Calculations with VASP at the PBEsol level yielded the volume per atom and band gap reported below for 16 crystals of 5 elements.

```
crystal         structure  volume per atom (Å³)  band gap (eV)
Al2GaIn5Sb5P3          Pm                  28.8            0.0
Cd2Sn2Pb2TeSe5         Cm                  26.5            0.0
Al2In2Bi2AsP         Cmm2                  29.0            0.0
HfTiZn2Cd2Pd2        Pmm2                  16.6            0.0
TaNbW6Si6Ge2         Fmm2                  15.0            0.0
ScAl2SiNO            R-3m                  13.4            0.0
SrCaScReO6           R-3m                  12.6            0.0
MgZn3Cd4Te5Se3         Pm                  29.3            0.6
CsRbMg2I3Br3        P-6m2                  36.2            3.3
CsRbYTlCl6          F-43m                  35.1            3.9
HfWSi4Sn2O16        P-4m2                  10.8            0.0
Rb2CaSnBrCl5         Amm2                  32.9            2.5
Al3In3SbAs2P3          Cm                  25.0            0.7
Sc2V2AlGaAs2           Pm                  16.2            0.0
Sc2ZrAs2SeS          Pmmm                  21.3            0.0
Ag2HgSnSe2S2         Amm2                  25.6            0.0
```

The volume per atom and the band gap tend to increase together, so that crystals whose volume per atom is larger mostly show a larger band gap. Not all pairs follow the trend. For Al2In2Bi2AsP, the volume per atom is larger than for Al3In3SbAs2P3 (29.0 Å³ against 25.0 Å³), while the band gap of Al2In2Bi2AsP (0.0 eV) is smaller than that of Al3In3SbAs2P3 (0.7 eV). Among the crystals in the table, CsRbMg2I3Br3 has the largest volume per atom (36.2 Å³), whereas HfWSi4Sn2O16 has the smallest (10.8 Å³).

It is usual for PBEsol to give band gaps smaller than the measured ones.